**Calculated values of longitudinal speed of sound, maximum zone-centre phonon frequency without LO shift, Debye temperature and mean nearest-neighbour distance for crystals that contain oxygen**

For 8 crystals that contain oxygen, the longitudinal speed of sound, maximum zone-centre phonon frequency without LO shift, Debye temperature and mean nearest-neighbour distance were calculated with rigid-ion Morse using LAMMPS 22 Jul 2025. The results are given in the table below.

```json
[
  {"crystal": "MgO", "structure": "wurtzite", "longitudinal speed of sound (km/s)": 7.415, "max. phonon at Γ, no LO shift (cm⁻¹)": 611.39, "elastic Debye temperature (K)": 466, "mean nearest-neighbour distance (Å)": 1.99},
  {"crystal": "TiSiO4", "structure": "Pmc2_1", "longitudinal speed of sound (km/s)": 5.607, "max. phonon at Γ, no LO shift (cm⁻¹)": 1064.70, "elastic Debye temperature (K)": 467, "mean nearest-neighbour distance (Å)": 1.66},
  {"crystal": "MgZnAl4O8", "structure": "Cm", "longitudinal speed of sound (km/s)": 8.116, "max. phonon at Γ, no LO shift (cm⁻¹)": 864.56, "elastic Debye temperature (K)": 489, "mean nearest-neighbour distance (Å)": 1.87},
  {"crystal": "Ba2SrTi3O9", "structure": "Cmmm", "longitudinal speed of sound (km/s)": 7.040, "max. phonon at Γ, no LO shift (cm⁻¹)": 694.50, "elastic Debye temperature (K)": 563, "mean nearest-neighbour distance (Å)": 2.15},
  {"crystal": "Mg4Zn3O7", "structure": "Cm", "longitudinal speed of sound (km/s)": 7.852, "max. phonon at Γ, no LO shift (cm⁻¹)": 683.22, "elastic Debye temperature (K)": 711, "mean nearest-neighbour distance (Å)": 2.10},
  {"crystal": "Mg4Zn3O7", "structure": "Imm2", "longitudinal speed of sound (km/s)": 7.852, "max. phonon at Γ, no LO shift (cm⁻¹)": 694.10, "elastic Debye temperature (K)": 711, "mean nearest-neighbour distance (Å)": 2.09},
  {"crystal": "SiGe2SnO8", "structure": "P2/m", "longitudinal speed of sound (km/s)": 8.676, "max. phonon at Γ, no LO shift (cm⁻¹)": 956.88, "elastic Debye temperature (K)": 736, "mean nearest-neighbour distance (Å)": 1.86},
  {"crystal": "ZrGe2O6", "structure": "P-31m", "longitudinal speed of sound (km/s)": 8.914, "max. phonon at Γ, no LO shift (cm⁻¹)": 912.71, "elastic Debye temperature (K)": 766, "mean nearest-neighbour distance (Å)": 1.90}
]
```

Crystals with a higher maximum zone-centre phonon frequency without LO shift generally had a smaller mean nearest-neighbour distance, although the trend was not strict. Compared with MgO, Ba2SrTi3O9 had a higher maximum zone-centre phonon frequency without LO shift (694.50 cm⁻¹ against 611.39 cm⁻¹) but a larger mean nearest-neighbour distance (2.15 Å against 1.99 Å), contrary to the trend.

Among these crystals, the maximum zone-centre phonon frequency without LO shift reached its maximum of 1064.70 cm⁻¹ for TiSiO4 and its minimum of 611.39 cm⁻¹ for MgO. Averaged over the 4 crystals that contain magnesium, the maximum zone-centre phonon frequency without LO shift was 713.32 cm⁻¹, whereas the average over the rest was 907.20 cm⁻¹.